The table lists the minimum direct gap and ionisation energy of 7 films that contain lithium, calculated with PBEsol+D3(BJ) in GPAW. The crystal structures were relaxed beforehand with PBE.

```
crystal         crystal structure                    film  minimum direct gap (eV)  ionisation energy (eV)
Li3Bi(0001)                     –  8 Å, Li at the surface                      1.0                   3.126
NaLi2Bi(0001)                   –  8 Å, Na at the surface                      0.2                   1.968
Li2AlGaO4(010)               C2/m                   7.2 Å                      2.6                   5.856
LiInSe2(010)               Pna2_1                  17.1 Å                      1.7                   6.043
LiBC5(010)                   Amm2                  11.5 Å                      1.1                   5.048
LiCdAs(110)          half-Heusler                   4.5 Å                      1.0                   4.355
LiCuCl2(11-20)               P3m1                   7.8 Å                      2.1                   4.696
```

Where the ionisation energy is higher, the minimum direct gap is mostly larger too. An exception is LiInSe2(010). With a higher ionisation energy than Li2AlGaO4(010) (6.043 eV and 5.856 eV), it has the smaller minimum direct gap (1.7 eV and 2.6 eV). The highest ionisation energy in the table belongs to LiInSe2(010) (6.043 eV), the lowest to NaLi2Bi(0001) (1.968 eV).